## Computed elastic constant C12, refractive index, elastic constant C33 and elastic constant C13 across crystals of four elements

The table lists the elastic constant C12, refractive index, elastic constant C33 and elastic constant C13 of 7 crystals of four elements. All values were calculated with PBEsol in the unnamed code.

<table>
<tr><th>crystal</th><th>structure</th><th>C12 (GPa)</th><th>long-wavelength refractive index</th><th>C33 (GPa)</th><th>C13 (GPa)</th></tr>
<tr><td>NaMg2AlTe4</td><td>I-42m</td><td>27.2</td><td>2.38</td><td>29.7</td><td>28</td></tr>
<tr><td>B5SbAs3P</td><td>R3m</td><td>55.0</td><td>3.19</td><td>332.7</td><td>41</td></tr>
<tr><td>CaLa2SiO6</td><td>R-3</td><td>106.6</td><td>2.17</td><td>264.0</td><td>102</td></tr>
<tr><td>YSc2In2N5</td><td>R3m</td><td>112.8</td><td>3.06</td><td>349.7</td><td>99</td></tr>
<tr><td>SrPtTeO6</td><td>P312</td><td>114.0</td><td>2.12</td><td>109.8</td><td>62</td></tr>
<tr><td>Rb2KTa3O9</td><td>P3m1</td><td>114.3</td><td>2.35</td><td>285.7</td><td>85</td></tr>
<tr><td>CaBiAsO6</td><td>P312</td><td>115.3</td><td>2.09</td><td>111.4</td><td>51</td></tr>
</table>

- The refractive index is highest for B5SbAs3P and lowest for CaBiAsO6. The two values are 3.19 and 2.09.
- A higher refractive index usually goes with a lower elastic constant C12 in this table.
- Not all pairs follow the trend. B5SbAs3P has a higher refractive index than NaMg2AlTe4 (3.19 vs. 2.38). Its elastic constant C12 is higher, though: 55.0 GPa vs. 27.2 GPa.